For this report, the effective electron mass and mean nearest-neighbour distance of 10 crystals of three elements were calculated with LDA using Quantum ESPRESSO, and the results are collected in the following table. The column for mean atomic mass follows from the formula alone and is therefore not a calculated result.

| crystal | mean atomic mass (u) | electron mass (mₑ) | mean nearest-neighbour distance (Å) |
|---|---|---|---|
| Ca4Se3O (Pm-3m) | 52 | 0.364 | 2.8011 |
| Mg2TeSe (Cm) | 64 | 0.193 | 2.6039 |
| KYO2 (R-3m) | 40 | 0.651 | 2.3825 |
| RbLiO (P6_3/mmc) | 36 | 0.363 | 2.2755 |
| PbZrO3 (cubic perovskite) | 69 | 0.264 | 2.2249 |
| CdSnO3 (R-3) | 56 | 0.179 | 2.0716 |
| ZrSiC2 (P6_3mc) | 36 | 0.198 | 1.9368 |
| Sr2RuH6 (Fm-3m) | 31 | 0.677 | 1.9137 |
| B2PN (P-4m2) | 17 | 0.235 | 1.7159 |
| CaBe3O8 (R-3) | 16 | 1.147 | 1.6163 |

Crystals with a higher mean atomic mass tend to have a larger mean nearest-neighbour distance as well, although this is a general tendency and not a strict rule. When PbZrO3 and Ca4Se3O are compared, the tendency is reversed: PbZrO3 has the higher mean atomic mass, 69 u against 52 u, yet its mean nearest-neighbour distance is smaller, 2.2249 Å against 2.8011 Å.